Lattice parameter c and lattice parameter b for a set of crystals of space group Pnma that contain palladium

Each row is one of 9 crystals of space group Pnma that contain palladium. The columns give the lattice parameter c and lattice parameter b. These are calculated values, obtained with PET-OMat-S in UPET 0.3.1.

| crystal | c (Å) | b (Å) |
|---|---|---|
| InPd2 | 8.387 | 4.2596 |
| MnPd2 | 8.074 | 4.1257 |
| ZnPd2 | 7.855 | 4.1913 |
| Pd2Ge | 7.647 | 3.9036 |
| HfPdSi | 7.624 | 3.9090 |
| CoPdAs | 6.891 | 3.6979 |
| PdSn | 6.408 | 3.9041 |
| PdGe | 6.353 | 3.5781 |
| PdSi | 6.166 | 3.4629 |

The lattice parameter c is largest for InPd2 and smallest for PdSi. The values are 8.387 Å and 6.166 Å. In most cases, the lattice parameter c is larger where the lattice parameter b is larger. This is a tendency, not a rule. The trend does not hold for ZnPd2 and MnPd2. Lattice parameter b: 4.1913 Å for ZnPd2, 4.1257 Å for MnPd2. Lattice parameter c: 7.855 Å for ZnPd2, 8.074 Å for MnPd2. So ZnPd2 has the larger lattice parameter b, but its lattice parameter c is smaller. The lattice parameter c increases step by step down the group: PdSi 6.166 Å, PdGe 6.353 Å, PdSn 6.408 Å.